This page lists the electron affinity, ionisation energy and band gap of 12 films that contain cadmium. I calculated all values with LDA in CP2K. I used structures that had already been relaxed with PBE.

| crystal | crystal structure | film | electron affinity (eV) | ionisation energy (eV) | band gap (eV) |
|---|---|---|---|---|---|
| Zn4CdSe5(100) | I-4m2 | 6.2 Å | 4.139 | 5.69 | 1.556 |
| Cd3TeSe2(11-20) | P3m1 | 4.5 Å | 3.923 | 5.83 | 1.909 |
| Cd5Te3Se2(010) | Cm | 6.9 Å | 4.199 | 5.60 | 1.396 |
| Zn3CdO4(11-20) | P3m1 | 8.4 Å | 5.368 | 6.26 | 0.893 |
| K2CdSiSe4(100) | I-4 | 3.8 Å | 3.755 | 5.20 | 1.444 |
| MgCd3O4(010) | Cm | 7.1 Å | 5.189 | 6.20 | 1.009 |
| ZnCd2Hg2Te5(11-20) | R3m | 9.3 Å | 4.284 | 5.34 | 1.058 |
| MgZnCdO3(11-20) | P3m1 | 9.4 Å | 4.762 | 5.46 | 0.696 |
| Cd2SnTe3(100) | I4/mmm | 4.4 Å | 4.306 | 5.27 | 0.963 |
| Zn3Cd2TeSe4(100) | Imm2 | 8.5 Å | 4.292 | 5.62 | 1.326 |
| MgCdSe2(11-20) | P3m1 | 8.6 Å | 4.302 | 6.20 | 1.901 |
| CdSiAs2(11-20) | R3m | 4.2 Å | 4.458 | 5.46 | 1.006 |

Where the band gap is larger, the electron affinity is usually smaller. One exception is MgCdSe2(11-20): its band gap is larger than that of Cd5Te3Se2(010) (1.901 eV against 1.396 eV), yet its electron affinity is larger (4.302 eV against 4.199 eV).

A further case is MgCd3O4(010) compared with Cd2SnTe3(100). Its band gap is larger (1.009 eV versus 0.963 eV), and still the electron affinity comes out larger for MgCd3O4(010), at 5.189 eV against 4.306 eV for Cd2SnTe3(100). Of all entries, Cd3TeSe2(11-20) has the largest band gap, at 1.909 eV, and MgZnCdO3(11-20) has the smallest, at 0.696 eV. For the crystals that contain selenium, 6 in all, the band gap averages 1.589 eV. For the remaining ones it averages 0.938 eV.